### Minimum direct gaps of crystals of two elements

For 17 crystals of two elements, the following table gives the minimum direct gaps as calculated with SCAN in GPAW. For the geometry, we relied on structures that had already been relaxed with PBEsol. The mean atomic mass is not a result of the calculations. It follows directly from the formula.

| crystal | mean atomic mass (u) | minimum direct gap (eV) |
|---|---|---|
| CdTe (wurtzite) | 120.0 | 1.08 |
| HfO2 (rutile) | 70.2 | 4.46 |
| SiGe7 (P3m1) | 67.1 | 0.24 |
| SnO2 (P3_221) | 50.2 | 2.26 |
| SnO2 (P6_222) | 50.2 | 2.59 |
| ZnS (zinc blende) | 48.7 | 2.72 |
| Si5Sn (P3m1) | 43.2 | 0.69 |
| Si2Ge (P-3m1) | 42.9 | 1.51 |
| GeO2 (P6_222) | 34.9 | 3.86 |
| ScN (P6_3/mmc) | 29.5 | 1.58 |
| Mg3P2 (P-3m1) | 27.0 | 2.51 |
| TiO2 (P4_2/nmc) | 26.6 | 2.99 |
| MgO (wurtzite) | 20.2 | 4.14 |
| SiO2 (Cc) | 20.0 | 6.21 |
| SiO2 (rutile) | 20.0 | 6.33 |
| SiO2 (P3_121) | 20.0 | 6.74 |
| MgH2 (rutile) | 8.8 | 5.23 |

- A larger minimum direct gap mostly goes with a lower mean atomic mass in this table, although the trend is not strict.
- Not all crystals follow this pattern. The minimum direct gap is larger for HfO2 (4.46 eV) than for ScN (1.58 eV), whereas the mean atomic mass of HfO2 (70.2 u) is higher than that of ScN (29.5 u).
- Looking down the minimum direct gap column, the largest value belongs to SiO2 (P3_121) (6.74 eV) and the smallest to SiGe7 (0.24 eV).
- Taking the 9 crystals that contain oxygen on their own, their minimum direct gap averages 4.40 eV. For the remaining crystals the mean is 1.95 eV.